## Table of densities of states near the Fermi level for crystals of space group Pmmm

The workflow computed densities of states near the Fermi level for 8 crystals of space group Pmmm. It used LDA as the method and Quantum ESPRESSO as the program. The results are collected in the following table. PBEsol was used for an earlier relaxation of the crystal structures. The column for mean atomic mass does not come from the calculations. It is derived from the formula of each crystal.

```
crystal     DOS within 0.2 eV of the Fermi level (states/eV per atom)  mean atomic mass (u)
Mn2Ni4PdPt                                                       1.11                    81
In3AuP4                                                          0.37                    83
Mn2Ni4AuPd                                                       0.94                    81
ZrTi2NbSi4                                                       0.55                    49
GaCdCu                                                           0.32                    82
AlFePtRh                                                         0.98                    95
AlGaCu                                                           0.33                    53
AlIn3P4                                                          0.33                    62
```

Knowing the mean atomic mass of a crystal in this table says little about its density of states near the Fermi level. The highest density of states near the Fermi level in the table is that of Mn2Ni4PdPt, 1.11 states/eV per atom. The lowest is that of GaCdCu, 0.32 states/eV per atom.